Formation energies of crystals of space group P422

The formation energies of 6 crystals of space group P422 were calculated with PBE in GPAW, and the results are collected in the following table. The mean atomic mass is not a result of the calculations but follows directly from the chemical formula.

```
crystal     mean atomic mass (u)  formation energy (eV/atom)
Ta8CoNi3                  140.22                       −0.25
Hf8Al3Ga                  131.55                       −0.30
Al8Cu2PtIr                 60.85                       −0.43
ZrHfGe2O8                  45.25                       −2.49
ZrMoS8                     44.37                       −0.56
HfTi2MoO8                  41.51                       −2.69
```

Formation energy and mean atomic mass are positively correlated in this set: crystals whose formation energy is higher mostly have a higher mean atomic mass. One exception concerns ZrMoS8 and ZrHfGe2O8. The formation energy is higher for ZrMoS8 (−0.56 eV/atom) than for ZrHfGe2O8 (−2.49 eV/atom), whereas the mean atomic mass is lower for ZrMoS8 (44.37 u) than for ZrHfGe2O8 (45.25 u). No crystal in the table exceeds the formation energy of Ta8CoNi3 (−0.25 eV/atom), and none falls below that of HfTi2MoO8 (−2.69 eV/atom). Among the entries, 3 crystals contain hafnium. Their mean formation energy is −1.83 eV/atom, against −0.41 eV/atom for the rest of the table.